Table of formation energy and density of states near the Fermi level for crystals of space group Pm

Listed here are 7 crystals of space group Pm with their formation energy and density of states near the Fermi level, as calculated with PBEsol in the unnamed plane-wave code. The mean atomic mass in the table is not a result of the calculations. It follows directly from the formula.

<table>
<tr><th>crystal</th><th>mean atomic mass (u)</th><th>formation energy (eV/atom)</th><th>DOS within 0.2 eV of the Fermi level (states/eV per atom)</th></tr>
<tr><td>PdIr3Si2Ge2</td><td>110.6</td><td>-0.569</td><td>0.26</td></tr>
<tr><td>Ni2CuAg3Sn2</td><td>92.7</td><td>0.000</td><td>0.45</td></tr>
<tr><td>NbMo3As4</td><td>85.1</td><td>-0.383</td><td>0.59</td></tr>
<tr><td>Ni2Pt2Si3Ge</td><td>83.1</td><td>-0.597</td><td>0.24</td></tr>
<tr><td>Nb3PtSi4</td><td>73.3</td><td>-0.501</td><td>0.48</td></tr>
<tr><td>Co2IrRuSi4</td><td>65.4</td><td>-0.644</td><td>0.37</td></tr>
<tr><td>HfTi3Si3Ge</td><td>59.9</td><td>-0.800</td><td>0.35</td></tr>
</table>

A higher formation energy mostly goes with a higher mean atomic mass in this table. The tendency does not hold for NbMo3As4 and PdIr3Si2Ge2: with -0.383 eV/atom the formation energy of NbMo3As4 is higher than the -0.569 eV/atom of PdIr3Si2Ge2, while the mean atomic mass of NbMo3As4, 85.1 u, is lower than that of PdIr3Si2Ge2, 110.6 u. I find the highest formation energy for Ni2CuAg3Sn2 and the lowest for HfTi3Si3Ge, at 0.000 eV/atom and -0.800 eV/atom respectively.